Table of longitudinal speed of sound, density, volume per atom and Poisson's ratio for crystals that contain gallium

Below are calculated values of the longitudinal speed of sound, density, volume per atom and Poisson's ratio for 10 crystals that contain gallium. The method is SevenNet-0, and the program is SevenNet. These results say nothing about whether each crystal can be made. Some have so far only been described on paper.

```
crystal      structure  longitudinal speed of sound (km/s)  density (g/cm³)  volume per atom (Å³)  Poisson's ratio
LiGaS2           I-42d                                4.79            2.857                 20.45             0.28
AlGaInN3            Cc                                7.04            5.585                 12.56             0.29
GaAlAs2            R3m                                4.88            4.329                 23.64             0.29
YGaO3              R3c                                6.02            5.852                 11.73             0.29
Ga4As3P          P-43m                                4.60            4.841                 22.92             0.30
YAl2GaO6            R3                                7.53            4.949                 10.35             0.31
Ga4InSb4P           Cm                                3.55            5.187                 29.19             0.33
Li3AlGa2SO5         P1                                6.33            4.082                 10.15             0.33
MgZnGaAgS4         I-4                                4.78            3.749                 21.90             0.34
AlGaIn2Se6          Cm                                3.45            5.248                 25.32             0.35
```

Most crystals with a larger volume per atom have a lower longitudinal speed of sound. The rule is not strict. The tendency fails for GaAlAs2 and MgZnGaAgS4. Of the two, GaAlAs2 has the larger volume per atom, with 23.64 Å³ against 21.90 Å³. But the longitudinal speed of sound of GaAlAs2 is higher: 4.88 km/s against 4.78 km/s. The longitudinal speed of sound ranges from 3.45 km/s for AlGaIn2Se6 to 7.53 km/s for YAl2GaO6. The 3 crystals that contain oxygen have a mean longitudinal speed of sound of 6.63 km/s. For the others, the mean is 4.73 km/s.